## Values of minimum direct gaps for crystals that contain sulfur

We calculated minimum direct gaps for 19 crystals that contain sulfur. The method was r2SCAN and the program was GPAW 26.7.0. The results are collected in the table below. Before these calculations, each structure had been relaxed with PBE. Unlike the other columns, the mean atomic mass was not computed. It is simply read off from the formula.

```
crystal          structure  mean atomic mass (u)  minimum direct gap (eV)
Mg6TeSe4S             P3m1                  51.8                     2.13
SnPb2S4               Ama2                  94.5                     2.09
Ca3GeS               Pm-3m                  45.0                     0.35
GaInS3                  Cm                  56.1                     1.41
Mg2ZnTe2S             P3m1                  66.9                     1.01
In2CuAgSe2S2           P-4                  77.9                     0.19
ZnGaS2Cl              P2/m                  46.9                     1.44
SiGe2SnS5               Cm                  50.3                     1.32
Pb6SeS5               C2/m                 123.5                     0.63
CaHfSO2             P4/mmm                  56.5                     3.30
MgCdS2                P3m1                  50.2                     2.40
Cd2SeS                 R3m                  84.0                     1.05
CeSO          half-Heusler                  62.7                     1.34
Cs2Zn3SN2           P6/mmm                  65.3                     0.54
CuInS2               I-42d                  60.6                     0.24
TiSnS4                Imma                  49.1                     0.16
Pb2TeS              P4/mmm                 143.5                     0.31
Pb3Te2S              P-3m1                 151.5                     0.97
Lu2Se2S              P-6m2                 108.0                     2.12
```

Of all the crystals here, CaHfSO2 has the largest minimum direct gap, with 3.30 eV. The smallest minimum direct gap is found for TiSnS4, with 0.16 eV. The minimum direct gap and the mean atomic mass show no clear relation in this table. Although Mg6TeSe4S and Lu2Se2S agree closely in minimum direct gap (2.13 eV against 2.12 eV), they differ clearly in mean atomic mass. The values are 51.8 u and 108.0 u.